The table lists the work function and density of states near the Fermi level of 11 films with (001) faces, calculated with revPBE in GPAW. The structures used here come from an earlier relaxation with PBEsol.

```json
[
  {"crystal": "Li4RhH4(001)", "crystal structure": "I4/m", "film": "6.0 Å", "work function (eV)": 2.93, "DOS within 0.2 eV of the Fermi level (states/eV per atom)": 0.16},
  {"crystal": "TiC(001)", "crystal structure": "rock salt", "film": "8.6 Å", "work function (eV)": 4.32, "DOS within 0.2 eV of the Fermi level (states/eV per atom)": 0.18},
  {"crystal": "Au(001)", "crystal structure": "fcc", "film": "10.2 Å", "work function (eV)": 4.86, "DOS within 0.2 eV of the Fermi level (states/eV per atom)": 0.26},
  {"crystal": "NiB(001)", "crystal structure": "Cmcm", "film": "10.4 Å", "work function (eV)": 5.10, "DOS within 0.2 eV of the Fermi level (states/eV per atom)": 0.28},
  {"crystal": "Cd2Au3(001)", "crystal structure": "C2/m", "film": "9.5 Å", "work function (eV)": 4.20, "DOS within 0.2 eV of the Fermi level (states/eV per atom)": 0.29},
  {"crystal": "Au4Pd(001)", "crystal structure": "C2/m", "film": "12.0 Å", "work function (eV)": 4.73, "DOS within 0.2 eV of the Fermi level (states/eV per atom)": 0.35},
  {"crystal": "CoP(001)", "crystal structure": "Pnma", "film": "13.7 Å", "work function (eV)": 4.95, "DOS within 0.2 eV of the Fermi level (states/eV per atom)": 0.43},
  {"crystal": "TiSi2(001)", "crystal structure": "Fddd", "film": "12.7 Å", "work function (eV)": 3.55, "DOS within 0.2 eV of the Fermi level (states/eV per atom)": 0.56},
  {"crystal": "MnFe3B4(001)", "crystal structure": "–", "film": "8 Å, Mn at the surface", "work function (eV)": 4.47, "DOS within 0.2 eV of the Fermi level (states/eV per atom)": 0.60},
  {"crystal": "Cd3Cu2O5(001)", "crystal structure": "–", "film": "12 Å, Cu at the surface", "work function (eV)": 5.64, "DOS within 0.2 eV of the Fermi level (states/eV per atom)": 0.70},
  {"crystal": "HfSi(001)", "crystal structure": "Pnma", "film": "5.2 Å", "work function (eV)": 4.05, "DOS within 0.2 eV of the Fermi level (states/eV per atom)": 0.90}
]
```

No clear connection between the work function and the density of states near the Fermi level can be read from this table.